**Calculated lattice parameters c of crystals of space group P3_121 that contain oxygen**

This table summarises the lattice parameters c of 7 crystals of space group P3_121 that contain oxygen. The values are not measured but were calculated with LDA in the unnamed plane-wave code. Unlike the other quantities, the mean atomic mass is not calculated but derived from the chemical formula.

```
crystal  c (Å)  mean atomic mass (u)
SiO2      5.37                  20.0
GeO2      5.61                  34.9
SnO2      6.09                  50.2
TiO2      6.22                  26.6
SrCoO2    6.45                  44.6
BaCoO2    6.65                  57.1
HfO2      6.68                  70.2
```

The lattice parameter c ranges from 5.37 Å for SiO2 to 6.68 Å for HfO2. In general, the lattice parameter c increases with the mean atomic mass, although the correspondence is not strict. One departure concerns GeO2 and TiO2. With a mean atomic mass of 34.9 u, GeO2 exceeds TiO2 (26.6 u), while its lattice parameter c, at 5.61 Å, is smaller than that of TiO2, at 6.22 Å.